The table below lists ionisation energy, electron affinity and band gap for 12 films with (11-20) faces, calculated with WC in GPAW. The structures used were those relaxed previously with r2SCAN, a separate method.

| crystal | crystal structure | film | ionisation energy (eV) | electron affinity (eV) | band gap (eV) |
|---|---|---|---|---|---|
| Ba2TlPCl2(11-20) | P-6m2 | 6.7 Å | 2.725 | 2.549 | 0.18 |
| B3AsP2(11-20) | P3m1 | 6.5 Å | 5.458 | 4.863 | 0.60 |
| HgZnTe2(11-20) | R3m | 6.7 Å | 5.087 | 3.950 | 1.14 |
| HfSiC2(11-20) | P3m1 | 10.1 Å | 3.823 | 2.517 | 1.31 |
| CdSiTeC(11-20) | R3m | 3.9 Å | 5.339 | 3.924 | 1.42 |
| CaZn2P2(11-20) | P-3m1 | 4.0 Å | 4.576 | 2.900 | 1.68 |
| ZnCdSe2(11-20) | R3m | 6.2 Å | 5.691 | 4.003 | 1.69 |
| MgPbSe2(11-20) | R-3m | 8.1 Å | 5.166 | 3.446 | 1.72 |
| CaBe2As2(11-20) | P-3m1 | 3.9 Å | 4.535 | 2.372 | 2.16 |
| MgZnSeS(11-20) | R3m | 6.0 Å | 5.995 | 3.475 | 2.52 |
| Ca2TeSe(11-20) | R3m | 4.7 Å | 5.329 | 2.706 | 2.62 |
| AlBN2(11-20) | P3m1 | 10.0 Å | 5.091 | 2.339 | 2.75 |

The electron affinity ranges from 2.339 eV for AlBN2(11-20) to 4.863 eV for B3AsP2(11-20). As a tendency, the crystals whose ionisation energy is higher also show a larger electron affinity. One departure from this concerns Ca2TeSe(11-20) and HgZnTe2(11-20). Although the ionisation energy of Ca2TeSe(11-20) is higher, at 5.329 eV against 5.087 eV, its electron affinity is smaller, at 2.706 eV against 3.950 eV.